The densities of states near the Fermi level of crystals that contain oxygen

Below are calculated values for 11 crystals that contain oxygen. The table gives the densities of states near the Fermi level, computed with LDA (VWN) in FLEUR MaX-R8.1. Before these calculations, the structures had been relaxed with PBEsol. The mean atomic mass comes from the formula, not from the calculations.

\begin{tabular}{lrrr}
\hline
crystal & structure & mean atomic mass (u) & DOS within 0.2 eV of the Fermi level (states/eV per atom) \\
\hline
YTiO3 & cubic perovskite & 37 & 0.36 \\
Ba2NbRuO6 & P4/mmm & 56 & 0.46 \\
MoSeO & P4/nmm & 64 & 0.57 \\
KLaTiNbO6 & F-43m & 41 & 0.21 \\
CaNb2PbO6 & P4/mmm & 53 & 0.33 \\
ZrSiO & P4/nmm & 45 & 0.21 \\
TaWO4 & Cmmm & 71 & 0.44 \\
In2O & Pn-3m & 82 & 0.52 \\
LaTi2BiO6 & P4/mmm & 54 & 0.60 \\
SrFeO3 & cubic perovskite & 38 & 0.23 \\
LaTiO3 & cubic perovskite & 47 & 0.40 \\
\hline
\end{tabular}

A similar mean atomic mass does not mean a similar density of states near the Fermi level. CaNb2PbO6 has 53 u and LaTi2BiO6 has 54 u, but their densities of states near the Fermi level are 0.33 states/eV per atom and 0.60 states/eV per atom. As a tendency, the density of states near the Fermi level is higher in crystals whose mean atomic mass is higher. ZrSiO and YTiO3 break the tendency. With 45 u, ZrSiO has a higher mean atomic mass than YTiO3, which has 37 u. Yet the density of states near the Fermi level of ZrSiO, 0.21 states/eV per atom, is lower than that of YTiO3, 0.36 states/eV per atom. TaWO4 and LaTi2BiO6 also break the trend. TaWO4 has the higher mean atomic mass (71 u against 54 u), but its density of states near the Fermi level is lower (0.44 states/eV per atom against 0.60 states/eV per atom).